# Calculated mean nearest-neighbour distance and density of crystals with the Heusler structure that contain palladium

The table lists 7 crystals with the Heusler structure that contain palladium. For each, it gives the mean nearest-neighbour distance and density. The values were calculated with MACE-MPA-0 in MACE.

<table>
<tr><th>crystal</th><th>mean nearest-neighbour distance (Å)</th><th>density (g/cm³)</th></tr>
<tr><td>Au2PdSn</td><td>2.8905</td><td>13.823</td></tr>
<tr><td>MnGaPd2</td><td>2.6884</td><td>9.367</td></tr>
<tr><td>LiPd2Sb</td><td>2.7591</td><td>8.769</td></tr>
<tr><td>LiPd2Ge</td><td>2.6431</td><td>8.540</td></tr>
<tr><td>LiIn2Pd</td><td>2.8689</td><td>7.833</td></tr>
<tr><td>LiGa2Pd</td><td>2.6767</td><td>7.109</td></tr>
<tr><td>LiAl2Pd</td><td>2.6400</td><td>4.904</td></tr>
</table>

The mean nearest-neighbour distance was largest for Au2PdSn (2.8905 Å) and smallest for LiAl2Pd (2.6400 Å). A larger mean nearest-neighbour distance generally went with a higher density. This was a tendency, not a strict rule.

LiIn2Pd went against this. Its mean nearest-neighbour distance was larger than that of MnGaPd2 (2.8689 Å against 2.6884 Å). Yet its density was lower: 7.833 g/cm³ against 9.367 g/cm³. Consider LiAl2Pd 2.6400 Å, LiGa2Pd 2.6767 Å, LiIn2Pd 2.8689 Å. Only one element changed, moving down a group. The mean nearest-neighbour distance increased every time.